The table lists the electron affinity, ionisation energy and band gap of 12 films with (100) faces, as calculated with LDA in VASP. The calculations were performed on structures relaxed in advance with r2SCAN.

| crystal | crystal structure | film | electron affinity (eV) | ionisation energy (eV) | band gap (eV) |
|---|---|---|---|---|---|
| CaSO4(100) | Cmcm | 10.5 Å | 2.153 | 7.7 | 5.6 |
| InI(100) | Cmcm | 7.1 Å | 3.800 | 5.5 | 1.7 |
| YClO(100) | P4/nmm | 5.8 Å | 2.560 | 6.3 | 3.7 |
| ScIn2N3(100) | Cmc2_1 | 5.3 Å | 4.723 | 5.4 | 0.7 |
| Ga5AsP3N(100) | Imm2 | 3.8 Å | 4.676 | 5.2 | 0.6 |
| Si3Sn(100) | P2/m | 5.7 Å, H-capped | 3.771 | 5.0 | 1.2 |
| YOF(100) | P4/nmm | 7.6 Å | 1.668 | 5.6 | 4.0 |
| Zn3Se2S(100) | Cmc2_1 | 17.6 Å | 4.255 | 6.0 | 1.7 |
| Li2CN2(100) | I4/mmm | 5.5 Å | 1.748 | 5.1 | 3.3 |
| ZrS2(100) | Pca2_1 | 9.6 Å | 3.410 | 4.6 | 1.2 |
| Sn3TeSe2(100) | Immm | 8.7 Å | 4.212 | 4.6 | 0.4 |
| GeSiC2(100) | P-4m2 | 11.0 Å, H-capped | 3.001 | 4.8 | 1.8 |

Where the band gap is larger, the electron affinity is usually smaller. One exception is given by InI(100) and ZrS2(100), with values of band gap of 1.7 eV and 1.2 eV and values of electron affinity of 3.800 eV and 3.410 eV. Here the crystal with the larger band gap, InI(100), has the larger electron affinity. Against the tendency as well, an electron affinity of 4.723 eV is computed for ScIn2N3(100), which is larger than the 4.212 eV of Sn3TeSe2(100), although the band gap of ScIn2N3(100) (0.7 eV) is larger than that of Sn3TeSe2(100) (0.4 eV). The mean band gap is 4.4 eV for the 3 crystals that contain oxygen and 1.4 eV for all others.